Table of Young's modulus, elastic constant C33 and longitudinal speed of sound for crystals of space group P3m1

For 10 crystals of space group P3m1, the Young's modulus, elastic constant C33 and longitudinal speed of sound were calculated with PET-OMAD-S. The calculations were run in UPET, and the results are collected in the table.

| crystal | Young's modulus (GPa) | C33 (GPa) | longitudinal speed of sound (km/s) |
|---|---|---|---|
| Zr2VCN2 | 370.56 | 409 | 8.0 |
| InBSbP | 107.11 | 187 | 4.9 |
| AlGa5Bi6 | 45.91 | 74 | 3.0 |
| GaB2SbAs2 | 140.18 | 206 | 5.4 |
| Zn2Cd2TeS3 | 49.82 | 115 | 4.0 |
| HgGeAsN | 77.25 | 157 | 3.8 |
| ZrHfTiN3 | 357.94 | 382 | 6.9 |
| InAg4Au2Sn | 42.99 | 145 | 3.1 |
| AlB2PN2 | 306.21 | 513 | 10.8 |
| Si3GeSn2 | 73.25 | 121 | 4.7 |

In general, the Young's modulus is higher where the longitudinal speed of sound is higher. Zn2Cd2TeS3 and HgGeAsN go against this. Although the longitudinal speed of sound of Zn2Cd2TeS3 (4.0 km/s) is higher than that of HgGeAsN (3.8 km/s), a lower Young's modulus is obtained for Zn2Cd2TeS3: 49.82 GPa against 77.25 GPa. Averaged over the 4 crystals that contain nitrogen, the longitudinal speed of sound is 7.4 km/s. For the remaining crystals, the average is 4.2 km/s. The longitudinal speed of sound of AlB2PN2, 10.8 km/s, is the highest value in the table. At the other end, 3.0 km/s is obtained for AlGa5Bi6.